Take 11 crystals that contain gallium. Their band gap, effective hole mass and effective electron mass were worked out with mBJ in VASP, and that is what the table shows. The geometries used here come from an earlier relaxation with PBEsol. Unlike the other columns, the mean atomic mass follows from the formula alone.

| crystal | band gap (eV) | hole mass (mₑ) | electron mass (mₑ) | mean atomic mass (u) |
|---|---|---|---|---|
| Al2GaF9 (P4/mmm) | 8.9 | 3.5 | 0.772 | 24.6 |
| AlGaIn2O6 (P-6m2) | 3.9 | 2.6 | 0.346 | 42.2 |
| MgScGaO4 (R3m) | 5.3 | 1.7 | 0.559 | 29.0 |
| Al7GaN8 (Cm) | 5.0 | 0.8 | 0.332 | 23.2 |
| AlGa2N3 (P6_3mc) | 3.6 | 0.7 | 0.275 | 34.7 |
| Ga3InN4 (P3m1) | 1.8 | 0.7 | 0.211 | 47.5 |
| ScAl2GaN4 (P2/m) | 2.8 | 0.7 | 0.609 | 28.1 |
| GaBN2 (R3m) | 4.1 | 0.7 | 0.486 | 27.1 |
| GaAl3As4 (P3m1) | 1.9 | 0.3 | 0.161 | 56.3 |
| Ga3AlAs4 (R3m) | 1.7 | 0.2 | 0.108 | 67.0 |
| GaIn3Sb3As (Cm) | 0.4 | 0.1 | 0.033 | 106.8 |

Al2GaF9 comes out with the largest effective electron mass in the table, 0.772 mₑ, while GaIn3Sb3As has the smallest, 0.033 mₑ. Looking across the table, a larger band gap tends to come with a larger effective electron mass. An exception is Al7GaN8: its band gap is larger than that of ScAl2GaN4 (5.0 eV against 2.8 eV), yet its effective electron mass is smaller (0.332 mₑ against 0.609 mₑ). The 3 crystals that contain arsenic have a mean effective electron mass of 0.101 mₑ, while the others average 0.449 mₑ.

Some of these crystals exist only on paper, and calculations of this kind don't show whether all of them can be made.